This entry recorded the formation energy, density and volume per atom of 12 crystals of three elements. All values were calculated at the PBE level with SIESTA 5.4.2.

```
crystal,formation energy (eV/atom),density (g/cm³),volume per atom (Å³)
ScAl3N4 (Cc),-1.559,3.3,11.6
Mg4CuAs3 (P-6m2),-0.212,3.7,21.9
ScGaO3 (R32),-2.749,4.9,11.1
GeSnSe2 (R-3m),-0.367,5.6,25.8
Zr2GeO6 (Immm),-2.640,6.0,10.8
Ta2VSi6 (C222),-0.467,7.6,14.1
LiHgTe (Pnma),-0.495,7.7,24.2
HfV4N5 (Immm),-1.297,7.9,9.6
In3Ni2Au (Cccm),-0.095,9.2,19.7
TaW3O8 (Cmmm),-2.143,10.4,11.5
NbCoPb (half-Heusler),0.118,10.6,18.7
Cu2AuSn (Heusler),0.028,11.2,16.5
```

No crystal in the table exceeded NbCoPb in formation energy, which came to 0.118 eV/atom, and none fell below ScGaO3, at −2.749 eV/atom. The table showed a tendency for crystals of higher formation energy to have a larger volume per atom. Compared with GeSnSe2, NbCoPb had a higher formation energy, 0.118 eV/atom against −0.367 eV/atom, but a smaller volume per atom, 18.7 Å³ against 25.8 Å³, contrary to the tendency. For the 3 crystals that contain oxygen, the mean formation energy came to −2.511 eV/atom. The remaining crystals averaged −0.483 eV/atom.